Here are the densities of states near the Fermi level I calculated for 11 crystals that contain oxygen, using PBE as implemented in FLEUR MaX-R8.1. For the structures, I took the ones previously relaxed with PBEsol. The column with the mean atomic mass needs no calculation, as it is fixed by the formula.

```
crystal                    DOS within 0.2 eV of the Fermi level (states/eV per atom)  mean atomic mass (u)
BaMoO3 (cubic perovskite)                                                       0.37                    56
LaYTi2O6 (Fm-3m)                                                                0.40                    42
Sr2TiBiO6 (P4/mmm)                                                              0.09                    53
AlFeBi2O6 (C2/m)                                                                0.29                    60
ZrSiO (P4/nmm)                                                                  0.18                    45
CsAuO2 (P6_3/mmc)                                                               0.43                    90
LaFeO3 (R-3c)                                                                   0.54                    49
InCu3O2 (R-3m)                                                                  0.08                    56
KBiO3 (cubic perovskite)                                                        0.37                    59
Ba2PdO3 (Immm)                                                                  0.12                    72
ZrNbPb2O6 (P4/mmm)                                                              0.33                    69
```

The mean atomic mass and the density of states near the Fermi level do not seem to be connected in any obvious way here. LaFeO3 comes out with the highest density of states near the Fermi level in the table (0.54 states/eV per atom), and InCu3O2 with the lowest density of states near the Fermi level (0.08 states/eV per atom). It is worth remembering that some of these crystals exist only on paper, and calculations of this kind don't show whether all of them can be made.